We start with 15 crystals of space group F-43m. Their maximum zone-centre phonon frequency without LO shift, mean nearest-neighbour distance and minimum optical phonon frequency were calculated with GFN1-xTB in tblite 0.8.0, and the table shows the results.

| crystal | max. phonon at Γ, no LO shift (cm⁻¹) | mean nearest-neighbour distance (Å) | min. optical phonon at Γ (cm⁻¹) |
|---|---|---|---|
| GaW4Se8 | 305.79 | 2.4491 | -44.6 |
| In2AsP | 326.57 | 2.5929 | 17.9 |
| LiZr4CuS8 | 377.25 | 2.4142 | 66.2 |
| Ge7Sn8C | 449.19 | 2.4856 | -26.5 |
| MgZnGa4O8 | 522.89 | 2.0394 | 66.0 |
| MgGa4CdO8 | 542.26 | 2.0481 | 66.7 |
| Ga4CdSnO8 | 677.86 | 2.0662 | 69.3 |
| Si7PbC8 | 739.52 | 1.9498 | 125.3 |
| Si7SnC8 | 751.59 | 1.9357 | 151.3 |
| TiSi5N8 | 769.11 | 1.8642 | 225.8 |
| Si4GePbN8 | 803.68 | 1.9420 | 146.3 |
| Si5SnN8 | 831.65 | 1.8794 | 169.4 |
| Si5PbN8 | 833.43 | 1.9040 | 163.4 |
| ZrSi5N8 | 888.53 | 1.8916 | 175.5 |
| HfSi5N8 | 888.68 | 1.8908 | 148.0 |

At one end of the range is In2AsP, whose mean nearest-neighbour distance is largest in the table at 2.5929 Å, and at the other end is TiSi5N8, whose mean nearest-neighbour distance is smallest, at 1.8642 Å. A higher minimum optical phonon frequency and a smaller mean nearest-neighbour distance tend to go together in these crystals, even if not every crystal fits the pattern.

One exception is worth pointing out: In2AsP has a higher minimum optical phonon frequency than GaW4Se8 (17.9 cm⁻¹ against -44.6 cm⁻¹), but its mean nearest-neighbour distance is larger, 2.5929 Å compared with 2.4491 Å. Comparing Ga4CdSnO8 with MgZnGa4O8 gives another counterexample. The minimum optical phonon frequency of Ga4CdSnO8, at 69.3 cm⁻¹, is higher than the 66.0 cm⁻¹ of MgZnGa4O8, whereas its mean nearest-neighbour distance, at 2.0662 Å, is larger than the 2.0394 Å found for MgZnGa4O8. For newcomers to phonon tables: an imaginary frequency is listed as a negative number. If one appears, the structure cannot be stable in the form that was calculated.